# A table of net spin moment per atom, volume per atom and formation energy for crystals of space group C2/m that contain carbon

Here, 12 crystals of space group C2/m that contain carbon are listed with their net spin moment per atom, volume per atom and formation energy. Each value was computed with PBE in VASP 6.6.1.

| crystal | net moment per atom (μB) | volume per atom (Å³) | formation energy (eV/atom) |
|---|---|---|---|
| Ti4CrC5 | 0.000 | 9.82 | -0.612 |
| Ta4NbCrC4 | 0.157 | 12.48 | -0.465 |
| V6Ni11B4C | 0.028 | 10.28 | -0.271 |
| Ca4Ni3C5 | 0.000 | 15.70 | -0.192 |
| Nb6Cr4Fe7C5 | 0.137 | 11.53 | -0.138 |
| Y2Co17C | 1.166 | 12.27 | -0.075 |
| Y2Fe17C2 | 1.694 | 12.57 | -0.065 |
| Ca4Fe2NiC5 | 0.000 | 16.03 | -0.037 |
| Fe11Mo6C5 | 0.257 | 10.61 | -0.016 |
| Ni11Mo6C5 | 0.000 | 10.71 | 0.009 |
| Mn4Fe11Mo2C5 | 1.101 | 10.09 | 0.033 |
| Sc2Cr17C2 | 0.000 | 12.39 | 0.062 |

The net spin moment per atom does not show a clear connection to the volume per atom here.

Densities from PBE are usually slightly too low. This is because its volumes are slightly larger than measured.